This update covers 10 films with (100) faces, with the electron affinity, ionisation energy and band gap of each calculated with rSCAN in GPAW 26.7.0. All geometries come from an earlier relaxation with PBE.

```
crystal	crystal structure	film	electron affinity (eV)	ionisation energy (eV)	band gap (eV)
GeO2(100)	Pbcn	8.8 Å	6.8	8.842	2.075
Ga2O3(100)	C2/m	12.1 Å	4.9	7.487	2.559
AlGa2As3(100)	Imm2	6.1 Å	4.9	5.453	0.591
Te5Se(100)	P2	17.4 Å	4.7	5.234	0.487
Al2GaAs2P(100)	I-4m2	8.0 Å	4.2	5.626	1.427
GaIn2As2P(100)	I-4m2	8.4 Å	4.1	5.272	1.183
LiAgF2(100)	Pmn2_1	4.7 Å	4.0	6.200	2.157
AlGa2P3(100)	Cmc2_1	17.5 Å	3.9	5.767	1.899
Si4Ge(100)	C2/m	11.3 Å, H-capped	3.6	4.985	1.355
BaHCl(100)	P4/nmm	4.4 Å	1.5	5.939	4.407
```

BaHCl(100) comes out on top for band gap with 4.407 eV, while Te5Se(100) sits at the bottom with 0.487 eV. Where the band gap is larger, the ionisation energy is usually higher too. BaHCl(100) and GeO2(100) go against this. The band gap of BaHCl(100) is larger (4.407 eV versus 2.075 eV), but its ionisation energy, 5.939 eV, is lower than the 8.842 eV of GeO2(100). The same happens with Si4Ge(100) and AlGa2As3(100). At 1.355 eV, Si4Ge(100) has the larger band gap (0.591 eV for AlGa2As3(100)), and still its ionisation energy of 4.985 eV is lower than the 5.453 eV found for AlGa2As3(100). Splitting the table, we find a mean band gap of 1.067 eV for the 3 crystals that contain arsenic and 2.134 eV for the others.